## Computed Fermi velocity and density of states near the Fermi level of selected crystals that contain tantalum

The table below lists the Fermi velocity and density of states near the Fermi level of 10 crystals that contain tantalum, as calculated with optB86b-vdW in VASP 6.6.1. Relaxation of the crystal structures had been carried out beforehand with PBEsol. No calculation enters the mean atomic mass, which is determined by the formula of each crystal.

```
crystal	structure	mean Fermi velocity (×10⁵ m/s)	DOS within 0.2 eV of the Fermi level (states/eV per atom)	mean atomic mass (u)
TaNbC2	Pmm2	3.54	0.81	74.47
TiTa	Cmmm	3.67	1.73	114.41
TaNbC2	P4/mmm	8.62	0.34	74.47
TaMoN2	P-3m1	6.13	0.39	76.23
Ta2SiC	R-3m	5.24	0.65	100.50
TaN	rock salt	9.89	0.41	97.48
TaMo2	Fmmm	7.80	0.51	124.28
TaNbMo2	Heusler	8.12	0.58	116.44
TiTaCN	R3m	6.75	0.33	63.71
TaNbP2	Pmm2	3.42	0.18	83.95
```

The Fermi velocity ranges from 3.42 ×10⁵ m/s for TaNbP2 to 9.89 ×10⁵ m/s for TaN. For this set of crystals, knowing the Fermi velocity gives little indication of the density of states near the Fermi level.